For this table we took 9 crystals that contain silicon and ran r2SCAN+D3(BJ) calculations in VASP to get their refractive index at 193 nm, density and volume per atom. These calculations could not show whether every one of these crystals can actually be made. Some exist only on paper.

| crystal | structure | refractive index at 193 nm | density (g/cm³) | volume per atom (Å³) |
|---|---|---|---|---|
| SiSbS3 | R-3 | 1.614 | 3.52 | 23.19 |
| SiSe2 | CdI2 type | 2.436 | 4.79 | 21.47 |
| Si2Sb2TeS5 | P1 | 1.796 | 3.91 | 24.97 |
| SiTe2 | CdI2 type | 1.362 | 5.65 | 27.77 |
| SiS2 | CdI2 type | 3.587 | 2.83 | 18.05 |
| SiSbTe2S | P1 | 1.521 | 4.90 | 29.64 |
| Si2Sb2Te3S3 | P1 | 1.645 | 4.58 | 28.21 |
| SiO2 | CdI2 type | 1.827 | 3.57 | 9.31 |
| SiSbTe3 | R-3 | 1.410 | 5.47 | 32.35 |

We saw refractive index at 193 nm run against volume per atom in the main, so that a larger volume per atom usually went with a lower refractive index at 193 nm. An exception we marked was SiSbTe2S. Its volume per atom of 29.64 Å³ was larger than the 27.77 Å³ of SiTe2, but its refractive index at 193 nm of 1.521 came out higher than the 1.362 of SiTe2. Looking down the refractive index at 193 nm column, SiS2 came out on top with 3.587, while SiTe2 was at the other end with 1.362.